Calculations with PET-OMat-S in UPET gave the estimated Vickers hardness, volume per atom, maximum zone-centre phonon frequency without LO shift and bulk modulus of 17 crystals that contain indium, which are collected in the table below.

| crystal | structure | estimated Vickers hardness (GPa) | volume per atom (Å³) | max. phonon at Γ, no LO shift (cm⁻¹) | bulk modulus (GPa) |
|---|---|---|---|---|---|
| In3AsP2 | Imm2 | 4.4 | 27.5 | 308.95 | 54.12 |
| Al2GaIn3N6 | P3m1 | 10.9 | 13.5 | 751.34 | 143.90 |
| Al2Ga3InN6 | R3 | 15.4 | 12.0 | 704.45 | 164.99 |
| In2AsP | I-42d | 4.4 | 28.0 | 300.24 | 52.51 |
| Ga3InSb3As | Cm | 3.9 | 29.9 | 227.26 | 43.92 |
| Ga3In4N7 | R3m | 10.2 | 14.2 | 643.22 | 132.58 |
| Al5InAs2N4 | Cm | 6.7 | 15.0 | 676.48 | 112.30 |
| In3As2P | Imm2 | 4.2 | 28.5 | 291.63 | 50.99 |
| AlGa3InAs5 | R3m | 5.2 | 24.9 | 352.45 | 57.70 |
| In2BSbAs2 | Imm2 | 4.9 | 25.3 | 563.12 | 56.87 |
| AlGaInN3 | P6_3mc | 13.0 | 12.8 | 744.23 | 152.87 |
| AlIn6As5N2 | Cm | 4.5 | 24.2 | 470.17 | 60.87 |
| Al3Ga3In2N8 | Pm | 13.9 | 12.3 | 748.28 | 159.00 |
| AlGa3InP5 | R3m | 6.6 | 21.9 | 441.47 | 72.62 |
| GaInAsN | Pmm2 | 4.2 | 19.5 | 423.97 | 79.38 |
| In6PN5 | Cm | 6.6 | 17.6 | 540.31 | 103.11 |
| Ga3In4Sb6As | R3m | 3.2 | 32.7 | 228.04 | 40.33 |

Of the crystals in the table, Al2Ga3InN6 had the highest bulk modulus, at 164.99 GPa, and Ga3In4Sb6As the lowest, at 40.33 GPa. When the crystals were arranged by bulk modulus, they stood in reverse order of volume per atom, with no exceptions. Splitting the table gave a mean bulk modulus of 60.90 GPa for the 10 crystals that contain arsenic and of 132.72 GPa for the others.